The table covers 11 crystals of space group P-3. Their band gaps were not measured but calculated, using PBEsol as implemented in Quantum ESPRESSO. No calculation was needed for the mean atomic mass, which followed from the formula.

<table>
<tr><th>crystal</th><th>band gap (eV)</th><th>mean atomic mass (u)</th></tr>
<tr><td>Y6Fe3Cu</td><td>0.00</td><td>76.5</td></tr>
<tr><td>Ta4CN</td><td>0.00</td><td>125.0</td></tr>
<tr><td>Mg4Ta2O9</td><td>0.54</td><td>40.2</td></tr>
<tr><td>Tl2SnAs2S6</td><td>0.95</td><td>79.1</td></tr>
<tr><td>K2Ge2Pb2O7</td><td>2.99</td><td>57.7</td></tr>
<tr><td>BaIn2Si2O8</td><td>3.13</td><td>42.4</td></tr>
<tr><td>Li14P2N6O3</td><td>3.77</td><td>11.6</td></tr>
<tr><td>BaLi2MgAs2O8</td><td>3.92</td><td>32.4</td></tr>
<tr><td>BaSc2Si2O8</td><td>4.58</td><td>31.6</td></tr>
<tr><td>BaAl2Si2O8</td><td>4.98</td><td>28.9</td></tr>
<tr><td>BaLi2MgP2O8</td><td>5.90</td><td>26.1</td></tr>
</table>

Where the mean atomic mass was higher, the band gap was mostly smaller. K2Ge2Pb2O7 and Mg4Ta2O9 did not fit this. The mean atomic mass of K2Ge2Pb2O7 was higher (57.7 u against 40.2 u), but its band gap, 2.99 eV, was larger than the 0.54 eV of Mg4Ta2O9. Of the crystals in the table, 8 contain oxygen. Their mean band gap was 3.73 eV, against 0.32 eV for the others.

Since the band gaps were calculated with PBEsol, they are usually smaller than measured ones. These calculations did not show whether all of these crystals can be made, and some of them exist only on paper.